The table below lists the surface energy and work function of 7 films with (001) faces, as calculated with PBE in GPAW.

```
crystal,crystal structure,film,surface energy (J/m²),work function (eV)
GaHg(001),P2_13,8.6 Å,0.11,4.19
BaNi2As2(001),C2/m,4.0 Å,0.60,4.30
GaCo2As(001),P2_1,14.2 Å,1.10,4.48
NiPd2IrGe2(001),P-4m2,6.4 Å,1.17,4.63
Al12Mo(001),Im-3,3.8 Å,1.22,4.17
NiH(001),rock salt,5.6 Å,1.25,4.81
Mg3Ru2(001),P4_132,7.0 Å,1.38,3.81
```

Comparing the surface energy with the work function across the table reveals no evident trend. Among the crystals listed, NiH(001) has the largest work function, at 4.81 eV, and Mg3Ru2(001) the smallest, at 3.81 eV.